## Results for crystals that contain oxygen, minimum direct gap and density

For 8 crystals that contain oxygen, minimum direct gap and density were computed with PBEsol+SOC, using VASP 6.6.1, and are collected below.

```
crystal         structure  minimum direct gap (eV)  density (g/cm³)
HfO2             fluorite                     3.73             11.1
HfO2             P4_2/nmc                     4.65             10.8
ThO2             fluorite                     4.40             10.2
TaAgO3   cubic perovskite                     1.99              9.0
RbTaO3   cubic perovskite                     2.24              8.0
AlAgO2           P6_3/mmc                     2.59              6.3
SnO2                Fd-3m                     1.61              2.9
SiO2                Fd-3m                     5.47              1.9
```

Looking down the density column, the values run from 1.9 g/cm³ for SiO2 to 11.1 g/cm³ for HfO2 (fluorite). Plotted against each other, density and minimum direct gap scatter without a clear trend in this set.